### Density and volume per atom of elemental crystals

Below you'll find density and volume per atom for 9 elemental crystals. These are calculated values. I used VASP 6.6.1 with BLYP+D3.

```json
[
  {"crystal": "Fe", "structure": "bcc", "density (g/cm³)": 8.3, "volume per atom (Å³)": 11.1},
  {"crystal": "Os", "structure": "hcp", "density (g/cm³)": 22.0, "volume per atom (Å³)": 14.4},
  {"crystal": "Pt", "structure": "fcc", "density (g/cm³)": 21.0, "volume per atom (Å³)": 15.4},
  {"crystal": "Si", "structure": "P6/mmm", "density (g/cm³)": 3.0, "volume per atom (Å³)": 15.7},
  {"crystal": "Au", "structure": "fcc", "density (g/cm³)": 18.0, "volume per atom (Å³)": 18.1},
  {"crystal": "Si", "structure": "diamond", "density (g/cm³)": 2.2, "volume per atom (Å³)": 21.0},
  {"crystal": "Mg", "structure": "hcp", "density (g/cm³)": 1.8, "volume per atom (Å³)": 21.8},
  {"crystal": "Ge", "structure": "diamond", "density (g/cm³)": 4.8, "volume per atom (Å³)": 25.1},
  {"crystal": "Ca", "structure": "bcc", "density (g/cm³)": 1.6, "volume per atom (Å³)": 41.9}
]
```

The volume per atom ranges from 11.1 Å³ for Fe to 41.9 Å³ for Ca. If you sort by density, the volume per atom mostly drops as you go. A higher density tends to mean a smaller volume per atom. Pt and Fe go against this. Pt has the higher density of the two (21.0 g/cm³ against 8.3 g/cm³), but its volume per atom is larger: 15.4 Å³ against 11.1 Å³. The atoms of Pt weigh 195.08 u on average, those of Fe only 55.84 u. So Pt is denser, although its volume per atom is larger. There is a further exception in Ge and Si (diamond). Ge has the higher density (4.8 g/cm³ against 2.2 g/cm³), but its volume per atom of 25.1 Å³ is larger than the 21.0 Å³ of Si (diamond). Why is Ge denser than Si (diamond) with more volume per atom? Its atoms are heavier on average, at 72.63 u against 28.09 u.